## Comparing density, formation energy and volume per atom among crystals that contain selenium

Using the unnamed code with PBE+D3(BJ)+SOC, the density, formation energy and volume per atom were calculated for 6 crystals that contain selenium, and the results are gathered in the table. The mean atomic mass is included for reference. It follows from the formula and is not an outcome of the calculations.

| crystal | mean atomic mass (u) | density (g/cm³) | formation energy (eV/atom) | volume per atom (Å³) |
|---|---|---|---|---|
| In8Te2Se3S3 (P3m1) | 94 | 5.32 | -0.45 | 29.42 |
| AlIn7Te2Se3S3 (P3m1) | 89 | 5.13 | -0.46 | 28.68 |
| Al4In4Te2Se3S3 (P3m1) | 72 | 4.47 | -0.51 | 26.83 |
| Al6In2Te2Se3S3 (P3m1) | 61 | 3.93 | -0.55 | 25.88 |
| Al8Te2Se3S3 (P3m1) | 50 | 3.39 | -0.61 | 24.65 |
| ReMoSe2S2 (P-6m2) | 84 | 7.75 | -0.55 | 18.00 |

Broadly, crystals with a larger volume per atom also tend to have a higher formation energy. Still, there are departures from the trend, such as Al8Te2Se3S3 and ReMoSe2S2. Here Al8Te2Se3S3 has the larger volume per atom, at 24.65 Å³ against 18.00 Å³, while its formation energy is lower, at -0.61 eV/atom against -0.55 eV/atom. Among these crystals, In8Te2Se3S3 has the largest volume per atom at 29.42 Å³, while ReMoSe2S2 has the smallest at 18.00 Å³. As with any such study, the calculations do not show which of these crystals can be made, and some of them have only ever existed on paper.